Transverse speed of sound and formation energy for a set of crystals of three elements

Here we compare 9 crystals of three elements. For each one the table gives the transverse speed of sound and formation energy. The values come from SevenNet-l3i5 calculations in SevenNet.

| crystal | structure | transverse speed of sound (km/s) | formation energy (eV/atom) |
|---|---|---|---|
| HgGeH6 | Fm-3m | 2.0 | 0.322 |
| NbWC | R3m | 2.3 | −0.224 |
| MgSnAs2 | R3m | 1.8 | −0.277 |
| Ga2CO | P-6m2 | 3.2 | −0.405 |
| BaCa4Si3 | P4/mmm | 2.7 | −0.419 |
| Zn7SeS6 | R3m | 2.6 | −0.798 |
| Y2ZnPt | P4/mmm | 1.7 | −0.831 |
| Hf2CrN3 | P-3m1 | 3.0 | −1.332 |
| K2WCl6 | Fm-3m | 1.1 | −1.406 |

The transverse speed of sound neither rises nor falls in any clear way with the formation energy here. The transverse speed of sound of Ga2CO is 3.2 km/s. This is the highest value here. The lowest value belongs to K2WCl6, at 1.1 km/s.